**Table of lattice parameter a and formation energy for crystals of space group P4/mmm that contain sulfur**

Using GPAW with PBEsol, lattice parameter a and formation energy were computed for 7 crystals of space group P4/mmm that contain sulfur, and these values make up the table below. Keep in mind that the mean atomic mass follows from the formula alone.

```
crystal  mean atomic mass (u)   a (Å)  formation energy (eV/atom)
MgZnS2                     38  3.6057                      -1.018
MgCdS2                     50  3.7499                      -1.007
MgHgS2                     72  3.7861                      -0.760
Cd4Se3S                    90  3.9351                      -0.483
InPbS2                     97  4.0667                      -0.478
ReWS6                      70  4.6203                       0.120
Sr6CSN2                    60  4.9498                      -0.357
```

The formation energy ranges from -1.018 eV/atom for MgZnS2 up to 0.120 eV/atom for ReWS6. Formation energy and lattice parameter a tend to move together here, a higher formation energy mostly coming with a larger lattice parameter a. Against the tendency, ReWS6 combines a higher formation energy than Sr6CSN2 (0.120 eV/atom against -0.357 eV/atom) with a lattice parameter a that is smaller (4.6203 Å against 4.9498 Å). Averaged over the 3 crystals that contain magnesium, the formation energy comes to -0.928 eV/atom, compared with -0.299 eV/atom for the rest.